Calculated volume per atom, density, band gap and formation energy of crystals of space group P-6m2

Below are the volume per atom, density, band gap and formation energy of 13 crystals of space group P-6m2. The values come from r2SCAN+D3(BJ)-ATM calculations done in the unnamed plane-wave code, not from measurement.

\begin{tabular}{lrrrr}
\hline
crystal & volume per atom (Å³) & density (g/cm³) & band gap (eV) & formation energy (eV/atom) \\
\hline
AlCu2Ag & 15.830 & 6.87 & 0.00 & 0.252 \\
Cu2AgSn & 17.509 & 8.39 & 0.00 & 0.225 \\
GaInTe2 & 33.405 & 5.46 & 0.68 & -0.423 \\
GaInSe2 & 27.224 & 5.22 & 1.04 & -0.654 \\
GaInS2 & 24.098 & 4.28 & 1.57 & -0.766 \\
V2SeS & 14.174 & 6.24 & 0.00 & -0.845 \\
Na2LiCuTe2 & 23.513 & 4.37 & 1.25 & -0.852 \\
WMoSe2S2 & 19.437 & 7.15 & 0.91 & -0.862 \\
Na2LiCuSe2 & 19.345 & 3.93 & 0.83 & -1.025 \\
WMoS4 & 18.171 & 6.21 & 0.99 & -1.030 \\
TaMoS4 & 18.907 & 5.93 & 0.00 & -1.153 \\
ZnIn2SnO6 & 12.599 & 6.72 & 0.00 & -1.642 \\
TiWO4 & 11.386 & 7.19 & 0.00 & -2.373 \\
\hline
\end{tabular}

The series GaInS2 1.57 eV, GaInSe2 1.04 eV, GaInTe2 0.68 eV replaces one element by the next heavier member of its group, and the band gap drops each time. As a rule, the band gap tends to be larger where the volume per atom is larger. Compare GaInTe2 and Na2LiCuTe2: GaInTe2 has a larger volume per atom, 33.405 Å³ against 23.513 Å³, and still its band gap of 0.68 eV is smaller than the 1.25 eV of Na2LiCuTe2. Na2LiCuSe2 and WMoS4 are another exception. Na2LiCuSe2 has the larger volume per atom (19.345 Å³ against 18.171 Å³), yet its band gap is smaller than that of WMoS4 (0.83 eV against 0.99 eV). The 3 crystals that contain gallium have a mean band gap of 1.10 eV, the others one of 0.40 eV.